## Crystals that contain boron, calculated density, mean nearest-neighbour distance and formation energy

The density, mean nearest-neighbour distance and formation energy given here for 8 crystals that contain boron were calculated, with PET-OMat-S as the method and UPET as the code. The mean atomic mass is not a result of the calculations. It follows directly from the formula.

| crystal | structure | mean atomic mass (u) | density (g/cm³) | mean nearest-neighbour distance (Å) | formation energy (eV/atom) |
|---|---|---|---|---|---|
| ZnIr2B2 | I4/mmm | 94.3 | 13.7 | 2.238 | -0.2838 |
| CoW2B2 | Immm | 89.6 | 14.4 | 2.113 | -0.4554 |
| Ti3Ga2Pd3B | Amm2 | 68.1 | 7.8 | 2.461 | -0.4721 |
| Li4GaBSb2 | R-3m | 44.0 | 4.2 | 2.709 | 0.0044 |
| Mn3CoB4 | Pm | 33.4 | 6.8 | 1.978 | -0.4586 |
| InB2PN2 | P3m1 | 32.6 | 4.8 | 1.673 | -0.0915 |
| Ga3B2N5 | I-4m2 | 30.1 | 5.4 | 1.770 | -0.4844 |
| B4AsN3 | Cm | 20.0 | 4.3 | 1.629 | -0.3758 |

At the top of the range in mean nearest-neighbour distance sits Li4GaBSb2 with 2.709 Å, and at the bottom B4AsN3 with 1.629 Å. The mean nearest-neighbour distance and the mean atomic mass broadly follow each other in this table: where one is larger, the other is mostly higher. An example that does not fit is Li4GaBSb2, whose mean nearest-neighbour distance (2.709 Å) is larger than that of ZnIr2B2 (2.238 Å), although its mean atomic mass (44.0 u) is lower than that of ZnIr2B2 (94.3 u).